Here are the band gap, density and volume per atom I calculated for 8 crystals with the fluorite structure that contain chlorine, using r2SCAN as implemented in VASP 6.6.1.

| crystal | band gap (eV) | density (g/cm³) | volume per atom (Å³) |
|---|---|---|---|
| ZrCl2 | 0.0 | 4.2 | 21.1 |
| HfCl2 | 0.0 | 6.9 | 19.9 |
| VCl2 | 0.0 | 3.4 | 20.1 |
| TiCl2 | 1.9 | 3.2 | 20.5 |
| PbCl2 | 3.8 | 5.4 | 28.6 |
| CaCl2 | 5.4 | 2.4 | 25.1 |
| SrCl2 | 5.9 | 3.1 | 28.5 |
| BaCl2 | 6.0 | 3.5 | 33.4 |

The volume per atom follows the band gap fairly well, in the sense that crystals whose band gap is larger mostly have a larger volume per atom too. TiCl2 and ZrCl2 go against the trend. With a band gap of 1.9 eV, TiCl2 lies above ZrCl2 at 0.0 eV, while its volume per atom is smaller, at 20.5 Å³ against 21.1 Å³.